For 7 crystals of space group P3m1 that contain hydrogen I have computed the band gaps with WC, using FLEUR MaX-R8.1. The results are collected in the table below. The atomic positions and cell shapes are those obtained by an earlier relaxation with PBE. Note that only the mean atomic mass is not calculated here: it is determined by the formula.

| crystal | mean atomic mass (u) | band gap (eV) |
|---|---|---|
| GaCdGeH | 64 | 0.000 |
| BaGaGeH | 70 | 0.000 |
| CaGaSnH | 57 | 0.155 |
| CaGaSiH | 35 | 0.183 |
| SrGaGeH | 58 | 0.265 |
| SrGaSiH | 47 | 0.373 |
| CaGaGeH | 46 | 0.382 |

Along CaGaSiH 0.183 eV, CaGaGeH 0.382 eV, CaGaSnH 0.155 eV, with one element replaced by the next one down its group each time, the band gap does not move in one direction only. Looking down the table, I see that the crystals with a larger band gap mostly show a lower mean atomic mass. A counterexample: SrGaSiH (band gap 0.373 eV, mean atomic mass 47 u) and CaGaSiH (band gap 0.183 eV, mean atomic mass 35 u). The band gap of SrGaSiH is larger, yet its mean atomic mass is higher. Band gaps calculated with WC are usually smaller than measured ones.